Crystals that contain caesium with their computed formation energy and density

Here you will find 13 crystals that contain caesium with their formation energy and density, each value calculated using PBEsol as implemented in ABINIT. Keep in mind that such calculations say nothing about whether each of these crystals can actually be made. Some are known only from calculations.

```
crystal                     formation energy (eV/atom)  density (g/cm³)
CsSrF3 (R-3c)                                   −3.471            4.397
Cs2PtGe2 (P-3m1)                                −0.048            4.542
Cs3RbSe6 (Cm)                                   −0.819            4.489
CsPbF3 (R3c)                                    −2.535            6.036
Cs2KLa3S6 (C2/m)                                −1.916            4.131
CsMo2BO8 (P-3m1)                                −1.866            3.899
Cs2HgF4 (I4/mmm)                                −2.252            5.850
CsPbIBrCl (Pmmm)                                −1.369            4.635
CsRb3Se6 (Cm)                                   −0.801            4.298
CsRbScTlCl6 (F-43m)                             −1.925            3.480
CsInMo2O8 (P-3m1)                               −2.004            3.915
CsNbSe3 (cubic perovskite)                      −0.821            5.796
Cs2PtC2 (P-3m1)                                 −0.056            5.730
```

The highest density in the table belongs to CsPbF3, at 6.036 g/cm³. At the other end, CsRbScTlCl6 has the lowest density, at 3.480 g/cm³. Within this table, the formation energy and the density look unrelated. If you separate out the 3 crystals that contain fluorine, their mean density comes to 5.428 g/cm³. The remaining crystals have a mean of 4.492 g/cm³. Although the formation energy of Cs3RbSe6 (−0.819 eV/atom) nearly matches that of CsNbSe3 (−0.821 eV/atom), the density of Cs3RbSe6 is 4.489 g/cm³, well away from the 5.796 g/cm³ of CsNbSe3.